### Calculated electron affinity, band gap and ionisation energy of films with (11-20) faces that contain phosphorus

The data set covers 18 films with (11-20) faces that contain phosphorus. Their electron affinity, band gap and ionisation energy are computed values, from PBE+D3(BJ) calculations run in GPAW. Structures were taken as relaxed with PBE prior to the calculations reported here.

```
crystal              crystal structure                   film  electron affinity (eV)  band gap (eV)  ionisation energy (eV)
GaAlP2(11-20)                      R3m                  5.8 Å                   5.039          0.548                     5.6
In2PN(11-20)                      P3m1                  7.8 Å                   4.612          0.657                     5.3
Cd2Si2As3P(11-20)                    –  8 Å, P at the surface                   4.585          0.404                     5.0
Ga2PN(11-20)                       R3m                  5.3 Å                   4.527          0.674                     5.2
GaBP2(11-20)                      P3m1                  8.8 Å                   4.334          0.647                     5.0
Al3As2P(11-20)                    P3m1                  8.0 Å                   4.251          1.228                     5.5
Mg2PBr(11-20)                      R3m                 16.9 Å                   4.175          0.863                     5.0
Al2Ga2BiSb2P(11-20)                  –  9 Å, P at the surface                   4.155          0.615                     4.8
CdSnP2(11-20)                      R3m                  4.2 Å                   4.088          1.379                     5.5
In3SbAsP(11-20)                   P3m1                  8.9 Å                   4.035          0.825                     4.9
AlInP2(11-20)                      R3m                  8.1 Å                   4.031          1.516                     5.5
GaInSbP(11-20)                     R3m                  8.6 Å                   3.948          0.868                     4.8
In3As2P(11-20)                    P3m1                  8.6 Å                   3.924          1.005                     4.9
Al2PN(11-20)                      P3m1                  7.0 Å                   3.791          1.532                     5.3
Ga2AsP(11-20)                      R3m                  4.0 Å                   3.644          1.795                     5.4
Al5B5P2N8(11-20)                     –  7 Å, P at the surface                   3.612          1.708                     5.3
Ga2InSb2P(11-20)                  P3m1                  4.3 Å                   3.575          1.395                     5.0
Li4CdP2(11-20)                    R-3m                  4.4 Å                   2.435          1.349                     3.8
```

The largest electron affinity in the table belongs to GaAlP2(11-20) (5.039 eV), and the smallest to Li4CdP2(11-20) (2.435 eV). On the whole, electron affinity and band gap move in opposite directions: where the electron affinity is larger, the band gap tends to be smaller. The trend does not hold for Al3As2P(11-20) and In3SbAsP(11-20). Although Al3As2P(11-20) has the larger electron affinity of the two (4.251 eV versus 4.035 eV), its band gap of 1.228 eV is larger than that of In3SbAsP(11-20) (0.825 eV). In3SbAsP(11-20) and AlInP2(11-20) have nearly the same electron affinity (4.035 eV and 4.031 eV) but clearly different values of band gap (0.825 eV and 1.516 eV).